Calculated band gap, volume per atom and maximum zone-centre phonon frequency without LO shift of crystals with the zinc-blende structure that contain selenium

Each row gives band gap, volume per atom and maximum zone-centre phonon frequency without LO shift for one of 8 crystals with the zinc-blende structure that contain selenium. The values come from r2SCAN calculations in VASP.

```
crystal	band gap (eV)	volume per atom (Å³)	max. phonon at Γ, no LO shift (cm⁻¹)
NiSe	0.00	18.4	262.00
ZnSe	1.87	22.7	204.02
MnSe	0.82	26.0	208.20
MgSe	3.34	26.2	274.30
HgSe	0.00	29.7	115.51
CdSe	1.02	28.9	163.12
PbSe	0.79	40.1	121.47
BeSe	3.13	17.2	493.41
```

A higher maximum zone-centre phonon frequency without LO shift tends to go with a smaller volume per atom. This is a tendency, not a strict rule. The tendency does not hold for MgSe and ZnSe. Here MgSe has the higher maximum zone-centre phonon frequency without LO shift, 274.30 cm⁻¹ against 204.02 cm⁻¹, but a larger volume per atom, 26.2 Å³ against 22.7 Å³. Down the group, with only one element changed, the volume per atom rises steadily: ZnSe 22.7 Å³, CdSe 28.9 Å³, HgSe 29.7 Å³.